For 6 crystals of space group P-4m2, maximum atomic spin moment, formation energy and degree of spin polarisation near the Fermi level were calculated with PBEsol using Quantum ESPRESSO 7.5. The results are listed below.

| crystal | max. spin moment of an atom (μB) | formation energy (eV/atom) | degree of spin polarisation (%) |
|---|---|---|---|
| TiCo3Pt3Mo | 0.8 | −0.33 | 19.4 |
| Co2Ni3Ru3 | 1.4 | 0.14 | 20.6 |
| MnAl2ReSn2 | 2.7 | −0.03 | 31.2 |
| Fe3Cu3Sb2 | 2.5 | 0.16 | 52.6 |
| Fe2Co3Ni3 | 2.7 | −0.04 | 58.3 |
| Mn4Co2SiGe | 2.6 | −0.29 | 97.6 |

Knowing maximum atomic spin moment gives no clear indication of formation energy for these crystals.